# Density of states near the Fermi level, lattice parameter a and density of crystals of the Cu3Au type, as calculated

For 7 crystals of the Cu3Au type we calculated the density of states near the Fermi level, lattice parameter a and density with vdW-DF-cx in VASP, and the table collects the results. The column with the mean atomic mass needs no calculation at all. You can read it off the formula.

| crystal | mean atomic mass (u) | DOS within 0.2 eV of the Fermi level (states/eV per atom) | a (Å) | density (g/cm³) |
|---|---|---|---|---|
| ZrAl3 | 43 | 0.5 | 4.0843 | 4.196 |
| Ti3Cu | 52 | 1.7 | 3.9260 | 5.684 |
| Ti3Sn | 66 | 1.5 | 4.1163 | 6.245 |
| LaIn3 | 121 | 0.5 | 4.7172 | 7.647 |
| Ti3Au | 85 | 1.6 | 4.0233 | 8.684 |
| ZrHg3 | 173 | 0.9 | 4.3803 | 13.692 |
| Pt3Rh | 172 | 1.8 | 3.8941 | 19.352 |

- For ZrAl3 and Ti3Sn the lattice parameter a is almost equal, 4.0843 Å versus 4.1163 Å. The density of states near the Fermi level is not: 0.5 states/eV per atom versus 1.5 states/eV per atom.
- Roughly speaking, the crystals with the larger lattice parameter a are the ones with the lower density of states near the Fermi level, though there are exceptions.
- One pair that breaks the pattern is ZrHg3 and ZrAl3. The lattice parameter a of ZrHg3 is 4.3803 Å and that of ZrAl3 is 4.0843 Å, yet the density of states near the Fermi level of ZrHg3, 0.9 states/eV per atom, is higher than the 0.5 states/eV per atom of ZrAl3.
- Group the crystals into those that contain titanium, 3 of them, and the others. The mean density of states near the Fermi level is 1.6 states/eV per atom for the first group and 0.9 states/eV per atom for the second.